Net spin moment per atom, degree of spin polarisation near the Fermi level and density of states near the Fermi level of crystals that contain iron

I calculated the net spin moment per atom, degree of spin polarisation near the Fermi level and density of states near the Fermi level of 15 crystals that contain iron with optB88-vdW. The program used was SIESTA. The results are collected in the table. The atomic positions and cells were relaxed with PBEsol beforehand.

```
crystal            net moment per atom (μB)  degree of spin polarisation (%)  DOS within 0.2 eV of the Fermi level (states/eV per atom)
FeB (Pnma)                            0.561                             75.7                                                      0.781
Fe3CoNiPt (P4mm)                      1.833                             69.4                                                      1.028
FeCoNi (P3m1)                         1.563                             64.2                                                      1.239
FeNi2 (P2/m)                          1.285                             63.8                                                      0.892
Fe6NiPd (P4/mmm)                      2.081                             61.9                                                      0.989
Fe2Ni4PdPt (Pmm2)                     1.151                             61.2                                                      0.788
Fe5Cu4Pt (P4/mmm)                     1.344                             59.6                                                      0.770
Fe5Pd4Pt (P4/mmm)                     1.621                             57.3                                                      0.647
MnFeNiPd (P4mm)                       1.849                             53.5                                                      0.716
Fe3NiN (Pm-3m)                        1.552                             49.9                                                      1.055
Fe3ReN (Pm-3m)                        0.943                             47.6                                                      1.336
AlFe3 (Fm-3m)                         1.468                             44.6                                                      0.879
TiFe3N (Pm-3m)                        0.316                             35.8                                                      0.742
Mn4Fe5Pt (P4/mmm)                     1.445                             23.0                                                      1.244
Fe2Ni4PtIr (Pmm2)                     1.102                             21.2                                                      1.012
```

The highest density of states near the Fermi level in the table belongs to Fe3ReN (1.336 states/eV per atom). The lowest density of states near the Fermi level belongs to Fe5Pd4Pt (0.647 states/eV per atom). I could not find a clear trend between the density of states near the Fermi level and the degree of spin polarisation near the Fermi level in this table. In density of states near the Fermi level, Fe3CoNiPt and Fe2Ni4PtIr are very close, at 1.028 states/eV per atom and 1.012 states/eV per atom. In degree of spin polarisation near the Fermi level, they are far apart, at 69.4 % and 21.2 %. The mean density of states near the Fermi level differs between two groups. It is 0.785 states/eV per atom for the 4 crystals that contain palladium. It is 0.998 states/eV per atom for the others.